**Computed band gap and effective electron mass for crystals of three elements**

Calculated values of the band gap and effective electron mass are reported for 8 crystals of three elements. VASP was used throughout, with PBEsol+U as the method. The structures used here were obtained from a preceding relaxation with r2SCAN. The mean atomic mass is included for reference and is derived from the chemical formula rather than from the calculations.

| crystal | mean atomic mass (u) | band gap (eV) | electron mass (mₑ) |
|---|---|---|---|
| HfPbO3 (Amm2) | 87 | 2.59 | 0.3 |
| CsCuO (I4/mmm) | 71 | 1.56 | 0.4 |
| MnTlF3 (cubic perovskite) | 63 | 3.28 | 0.5 |
| SiPbO3 (Amm2) | 57 | 1.35 | 0.2 |
| RbCuO (I4/mmm) | 55 | 1.61 | 0.5 |
| CuSbF4 (R-3m) | 44 | 2.70 | 1.2 |
| KCuO (I4/mmm) | 40 | 1.73 | 0.6 |
| NaCuO (I4/mmm) | 34 | 1.73 | 0.6 |

The smallest effective electron mass is obtained for SiPbO3, with 0.2 mₑ, and the largest for CuSbF4, with 1.2 mₑ. A higher mean atomic mass is generally accompanied by a smaller effective electron mass, although the trend is not strict.

An exception is found for CsCuO and SiPbO3. The mean atomic mass of CsCuO is higher (71 u against 57 u), yet its effective electron mass is larger (0.4 mₑ against 0.2 mₑ). When the crystals are grouped, the 5 that contain copper show a mean effective electron mass of 0.7 mₑ, while the remainder show 0.3 mₑ.